For 9 crystals that contain sulfur, the effective electron mass, effective hole mass and volume per atom were calculated with optB88-vdW using CP2K, and the results are given below. Mean atomic masses were taken from the formulas and did not come from the calculations.

```
crystal       structure  electron mass (mₑ)  hole mass (mₑ)  volume per atom (Å³)  mean atomic mass (u)
Mo2Te3S            Imm2               0.666            1.00                  25.5                 101.1
BaTiS3             P3m1               0.962            0.97                  24.2                  56.3
LaLuNb2S8           I-4               1.301            0.88                  23.6                  63.0
SrLi2SnS4         I-42m               0.688            0.86                  22.5                  43.6
MgPbS2              R3m               0.553            0.74                  28.8                  73.9
La2CdS4          spinel               0.225            0.71                  29.4                  74.1
Ge3SnSe2S2           Pm               0.383            0.57                  24.8                  69.8
Zn3CdSeS3            Cm               0.127            0.33                  22.6                  60.5
CdS         zinc blende               0.102            0.25                  26.4                  72.2
```

A higher mean atomic mass generally went together with a larger volume per atom. Against this tendency, the volume per atom of Mo2Te3S (25.5 Å³) was smaller than that of MgPbS2 (28.8 Å³), even though its mean atomic mass was higher (101.1 u against 73.9 u). La2CdS4 had the largest volume per atom in the table (29.4 Å³), and SrLi2SnS4 had the smallest volume per atom (22.5 Å³).